# Maximum atomic spin moment and band gap of single layers

For 10 single layers, the maximum atomic spin moment and band gap were calculated with HSEsol in VASP 6.6.1, and the results are collected below. The calculations use crystal structures that had already been relaxed with another method, PBE.

| crystal | max. spin moment of an atom (μB) | band gap (eV) |
|---|---|---|
| CuF2 | 0.803 | 4.5 |
| CrBr3 | 3.071 | 3.1 |
| MnPtSeS3 | 3.505 | 0.9 |
| MnPtSe2S2 | 3.590 | 0.6 |
| MnPtSe3S | 3.642 | 0.5 |
| FeTe | 2.911 | 0.0 |
| VAsBr | 1.213 | 0.0 |
| Mn2SbPSe6 | 4.219 | 0.0 |
| CrSe2 | 3.001 | 0.0 |
| FeBiSbTe4 | 3.457 | 0.0 |

For these crystals, there is no evident connection between the band gap and the maximum atomic spin moment.